Computed volume per atom and density of selected crystals of three elements

Using SIESTA at the PBEsol level, we calculated the volume per atom and density of 18 crystals of three elements. The values are listed below. The mean atomic mass is determined by the formula and does not depend on the calculations.

```json
[
  {"crystal": "PtWTe4", "structure": "P-3m1", "mean atomic mass (u)": 148, "volume per atom (Å³)": 25.322, "density (g/cm³)": 9.720},
  {"crystal": "In4AgAu3", "structure": "R3", "mean atomic mass (u)": 145, "volume per atom (Å³)": 20.697, "density (g/cm³)": 11.614},
  {"crystal": "NbVW2", "structure": "P2/m", "mean atomic mass (u)": 128, "volume per atom (Å³)": 15.526, "density (g/cm³)": 13.677},
  {"crystal": "Rb2PtTe2", "structure": "Immm", "mean atomic mass (u)": 124, "volume per atom (Å³)": 33.647, "density (g/cm³)": 6.132},
  {"crystal": "BaPb2P2", "structure": "P-3m1", "mean atomic mass (u)": 123, "volume per atom (Å³)": 30.378, "density (g/cm³)": 6.709},
  {"crystal": "CoAs6Te2", "structure": "P-62m", "mean atomic mass (u)": 85, "volume per atom (Å³)": 21.299, "density (g/cm³)": 6.615},
  {"crystal": "BaZn2As2", "structure": "I4/mmm", "mean atomic mass (u)": 84, "volume per atom (Å³)": 22.237, "density (g/cm³)": 6.242},
  {"crystal": "Nb6As5P", "structure": "P-62m", "mean atomic mass (u)": 80, "volume per atom (Å³)": 17.078, "density (g/cm³)": 7.803},
  {"crystal": "V2TlS2", "structure": "I4/mmm", "mean atomic mass (u)": 74, "volume per atom (Å³)": 18.477, "density (g/cm³)": 6.657},
  {"crystal": "Zn3SbN", "structure": "Pm-3m", "mean atomic mass (u)": 66, "volume per atom (Å³)": 15.069, "density (g/cm³)": 7.315},
  {"crystal": "KCu4Se3", "structure": "P4/mmm", "mean atomic mass (u)": 66, "volume per atom (Å³)": 18.941, "density (g/cm³)": 5.810},
  {"crystal": "AlGa2As3", "structure": "P3m1", "mean atomic mass (u)": 65, "volume per atom (Å³)": 23.278, "density (g/cm³)": 4.651},
  {"crystal": "Sc3InC", "structure": "Pm-3m", "mean atomic mass (u)": 52, "volume per atom (Å³)": 18.376, "density (g/cm³)": 4.729},
  {"crystal": "Cs2TiF6", "structure": "P-3m1", "mean atomic mass (u)": 48, "volume per atom (Å³)": 17.788, "density (g/cm³)": 4.436},
  {"crystal": "ZrSO", "structure": "P4/nmm", "mean atomic mass (u)": 46, "volume per atom (Å³)": 13.513, "density (g/cm³)": 5.705},
  {"crystal": "GaAlP2", "structure": "P3m1", "mean atomic mass (u)": 40, "volume per atom (Å³)": 20.613, "density (g/cm³)": 3.195},
  {"crystal": "MgZn2O3", "structure": "P-3m1", "mean atomic mass (u)": 34, "volume per atom (Å³)": 9.627, "density (g/cm³)": 5.838},
  {"crystal": "NaHO", "structure": "R3m", "mean atomic mass (u)": 13, "volume per atom (Å³)": 9.818, "density (g/cm³)": 2.255}
]
```

As the mean atomic mass becomes higher, the density mostly becomes higher too, with some exceptions. Compare Rb2PtTe2 with Zn3SbN: Rb2PtTe2 has the higher mean atomic mass (124 u against 66 u) but the lower density (6.132 g/cm³ against 7.315 g/cm³). The volume per atom of Rb2PtTe2 is 33.647 Å³, compared with 15.069 Å³ for Zn3SbN. Density is the mean atomic mass over the volume per atom, so the extra room taken by the atoms of Rb2PtTe2 outweighs their greater mass and makes it the less dense crystal. The density ranges from 2.255 g/cm³ for NaHO to 13.677 g/cm³ for NbVW2.